**Computed mean nearest-neighbour distances for crystals that contain selenium**

We calculated the mean nearest-neighbour distances of 17 crystals that contain selenium with Stillinger-Weber, running the calculations in LAMMPS. The table gathers the results. One column needs no calculation at all: the mean atomic mass comes straight from the formula.

\begin{tabular}{lrr}
\hline
crystal & mean atomic mass (u) & mean nearest-neighbour distance (Å) \\
\hline
Zn4Cd2Te2SeS3 (Cm) & 76.39 & 2.4628 \\
Zn4CdSeS4 (Cm) & 58.11 & 2.3789 \\
Cd6SeS5 (P-4m2) & 76.14 & 2.5371 \\
Hg6TeSe4S (P3m1) & 139.92 & 2.6236 \\
Cd5HgTe5Se (Cm) & 123.30 & 2.7405 \\
Zn5Cd3Se3S5 (Cm) & 66.33 & 2.4112 \\
Cd6Te2SeS3 (Cm) & 92.07 & 2.5907 \\
Zn4CdSeS4 (R3m) & 58.11 & 2.3734 \\
Zn2Hg2Te3Se (Pm) & 124.21 & 2.5954 \\
Zn2Cd2SeS3 (Pmm2) & 66.34 & 2.4235 \\
ZnCdTeSe (P-4m2) & 96.09 & 2.5844 \\
Cd4TeSeS2 (R3m) & 90.04 & 2.5745 \\
Zn5Se2S3 (Cm) & 58.10 & 2.3771 \\
Zn4SeS3 (P-43m) & 54.58 & 2.3736 \\
ZnHg2SeS2 (P1) & 101.61 & 2.4408 \\
Cd7HgSe8 (Cm) & 101.20 & 2.6202 \\
CdSe (R3m) & 95.69 & 2.6195 \\
\hline
\end{tabular}

Start by finding the ends of the range. Cd5HgTe5Se has the largest mean nearest-neighbour distance in the table, 2.7405 Å, and Zn4CdSeS4 (R3m) has the smallest mean nearest-neighbour distance, 2.3734 Å. In this table, mean atomic mass and mean nearest-neighbour distance tend to move in the same direction, with a higher mean atomic mass in most cases pairing with a larger mean nearest-neighbour distance. The trend breaks for ZnHg2SeS2 and Cd6Te2SeS3: ZnHg2SeS2 has a higher mean atomic mass (101.61 u, against 92.07 u for Cd6Te2SeS3), but the mean nearest-neighbour distance of ZnHg2SeS2 is smaller, at 2.4408 Å against 2.5907 Å.